Mean nearest-neighbour distance and surface energy across a set of films that contain silicon

Calculations with r2SCAN in the unnamed plane-wave code provide the mean nearest-neighbour distance and surface energy of the 13 films that contain silicon gathered in the table below.

| crystal | crystal structure | film | mean nearest-neighbour distance (Å) | surface energy (J/m²) |
|---|---|---|---|---|
| SiO2(101) | P4_12_12 | 12.3 Å | 1.6139 | 0.65 |
| MgSiO3(110) | Cmcm | 10.3 Å | 1.7995 | 1.61 |
| Ti3MoSi2C6(100) | C2 | 9.7 Å | 1.8998 | 1.56 |
| NbSiC2(10-10) | P6_3mc | 11.0 Å | 1.9188 | 1.51 |
| Si3C(11-20) | R3m | 4.9 Å | 1.9724 | 1.20 |
| NiSi(001) | P2_13 | 4.5 Å | 2.2711 | 1.02 |
| TiNiSi4(11-20) | R-3m | 7.3 Å | 2.3216 | 1.55 |
| LaNi2SiSn(100) | I4mm | 8.5 Å | 2.4141 | 1.25 |
| TiVSi4(010) | Amm2 | 7.0 Å | 2.4371 | 1.89 |
| HfTiSi2Ge2(110) | F222 | 8.6 Å | 2.5301 | 1.93 |
| TiTaSi2Ge2(100) | C2 | 8.5 Å | 2.5309 | 1.74 |
| BaSi2(001) | P4_332 | 15.0 Å | 2.6976 | 0.79 |
| LaSi(010) | Pnma | 7.9 Å | 2.7572 | 0.87 |

As far as this set of crystals is concerned, the surface energy gives no clear indication of the mean nearest-neighbour distance. Among the 5 crystals that contain titanium, the surface energy is 1.73 J/m² on average, while the remaining crystals give a mean of 1.11 J/m².